This table collects calculated outward shift of the neighbours, maximum shift of a host atom and defect formation energy for 13 point defects in crystals that contain aluminium. The calculations were carried out in UPET with PET-OMat-S.

| crystal | crystal structure | defect | mean outward shift of neighbours (Å) | max. shift of a host atom (Å) | defect formation energy (eV) |
|---|---|---|---|---|---|
| AlGa2N3 | P3m1 | Al-on-Ga antisite (site 1 of 4), cell of 48 atoms | -0.051 | 0.06 | -1.89 |
| AlAuO2 | R-3m | Al-on-Au antisite, cell of 28 atoms | -0.117 | 0.12 | -1.75 |
| Al5Ni | P2/m | Ni-on-Al antisite (next to 8 Al and 4 Ni), cell of 36 atoms | -0.035 | 0.20 | -0.22 |
| AlGa2As3 | Imm2 | As-on-Ga antisite, −1% biaxial strain in the (001) plane, cell of 30 atoms | 0.125 | 0.15 | 1.95 |
| Al3As2P | I-4m2 | As-on-Al antisite (next to 4 As), cell of 54 atoms | 0.113 | 0.11 | 2.07 |
| Al2SeS | – | Al vacancy (next to 1 Al and 3 S), sheet, cell of 35 atoms | -0.619 | 1.30 | 2.08 |
| TiAlRu2 | P4/mmm | Ru-on-Al antisite, cell of 32 atoms | -0.005 | 0.04 | 2.40 |
| Sc2AlN3 | I4/mmm | N vacancy (next to 4 Al and 2 Sc), cell of 29 atoms | 0.097 | 0.26 | 2.97 |
| Ti2AlNi2P | R3m | Ti vacancy (4-fold site), cell of 23 atoms | -0.056 | 0.10 | 2.98 |
| NbAlCo2 | Heusler | Al vacancy, cell of 31 atoms | 0.007 | 0.04 | 3.36 |
| GaAlN2 | Cm | N vacancy (site 5 of 6), cell of 35 atoms | -0.034 | 0.11 | 3.67 |
| Al4InAs2P3 | R3m | Al vacancy (site 1 of 4), cell of 39 atoms | -0.129 | 0.35 | 3.81 |
| ScAl3C3 | P6_3/mmc | Al vacancy (4-fold site), cell of 41 atoms | 0.096 | 0.39 | 5.05 |

Of the crystals in the table, the Al vacancy in ScAl3C3 has the highest defect formation energy (5.05 eV) and the Al-on-Ga antisite in AlGa2N3 has the lowest defect formation energy (-1.89 eV). Knowing the maximum shift of a host atom of a crystal in this table does not say much about its defect formation energy. Only neutral defects are considered, and their energies assume that atoms are exchanged with the pure elements.